## Summary of band gap and lattice parameter a across crystals of space group P-4m2 that contain arsenic

For 9 crystals of space group P-4m2 that contain arsenic, the table lists band gap and lattice parameter a. These are calculated values, obtained with PBE+D3(BJ) in VASP 6.6.1. The mean atomic mass follows from the formula alone and needs no calculation of this kind.

```
crystal      band gap (eV)  mean atomic mass (u)   a (Å)
InTlAs2                0.0                 117.3  4.3801
In3CuAs2Se2            0.0                  89.5  4.2475
Al2SbAs                0.7                  62.7  4.1807
GaInAs2                0.0                  83.6  4.1592
GaSbAs2                0.0                  85.3  4.0883
GaAlAs2                1.1                  61.6  4.0167
Al2AsP                 1.2                  40.0  3.9303
AlBAs2                 0.7                  46.9  3.6435
B2AsN                  0.0                  27.6  2.9738
```

If you compare two crystals, the one with the higher mean atomic mass usually has the larger lattice parameter a as well. The trend breaks down for GaSbAs2 and Al2SbAs. Although GaSbAs2 has the higher mean atomic mass of the two (85.3 u and 62.7 u), its lattice parameter a is smaller than that of Al2SbAs (4.0883 Å and 4.1807 Å). The lattice parameter a ranges from 2.9738 Å for B2AsN up to 4.3801 Å for InTlAs2. If you take the 3 crystals that contain indium, their mean lattice parameter a comes to 4.2623 Å, against 3.8056 Å for the remainder.